**Table of formation energy and mean nearest-neighbour distance for crystals that contain nickel**

The table lists the formation energy and mean nearest-neighbour distance of 7 crystals that contain nickel, calculated with PBE in VASP 6.6.1.

| crystal | structure | formation energy (eV/atom) | mean nearest-neighbour distance (Å) |
|---|---|---|---|
| Ta2NiSnO8 | C2/m | -2.0427 | 1.8879 |
| Ni2PtRuSi4 | Pm | -0.5715 | 2.3552 |
| NiRuSiGe | Pm | -0.4359 | 2.3851 |
| Ni3PdSiGe | Pmma | -0.3778 | 2.3925 |
| NiPdGe | Amm2 | -0.3918 | 2.4218 |
| CoNiRu | I4mm | 0.1386 | 2.5163 |
| MnCoNiPt | Pmmm | -0.1537 | 2.6109 |

A higher formation energy is mostly accompanied by a larger mean nearest-neighbour distance in this table. One deviation concerns Ni3PdSiGe and NiPdGe: with -0.3778 eV/atom against -0.3918 eV/atom, Ni3PdSiGe has the higher formation energy, yet its mean nearest-neighbour distance, 2.3925 Å, is smaller than the 2.4218 Å of NiPdGe. Of the crystals in the table, MnCoNiPt has the largest mean nearest-neighbour distance (2.6109 Å) and Ta2NiSnO8 the smallest mean nearest-neighbour distance (1.8879 Å).